Below are band gaps of 9 crystals that contain phosphorus. None of the values is measured. They were computed in GPAW 26.7.0 with PBEsol. The geometries are PBE-relaxed. The mean atomic mass is not a calculated result. It follows from the formula. Measured band gaps are usually larger than those from PBEsol.

\begin{tabular}{lrrr}
\hline
crystal & structure & band gap (eV) & mean atomic mass (u) \\
\hline
Si5P6O25 & R-3 & 5.57 & 20.17 \\
Al2InBP4 & Pm & 0.51 & 37.94 \\
AlGa2P3 & C222 & 1.54 & 43.23 \\
AlGa2InP4 & Cm & 1.17 & 50.64 \\
In4SbP3 & P3m1 & 0.00 & 84.25 \\
BaCd2P2 & P-3m1 & 0.60 & 84.82 \\
Rb2Cd8As3P3 & P2/m & 0.00 & 86.74 \\
Ga3In3Sb4P2 & Cm & 0.00 & 91.88 \\
Ta2AsP & Imm2 & 0.00 & 116.95 \\
\hline
\end{tabular}

Sorting by mean atomic mass roughly reverses the order by band gap. The crystals with a higher mean atomic mass mostly show a smaller band gap. Not every pair fits. For AlGa2InP4, the mean atomic mass is 50.64 u, higher than the 37.94 u of Al2InBP4. Its band gap of 1.17 eV is larger than the 0.51 eV of Al2InBP4.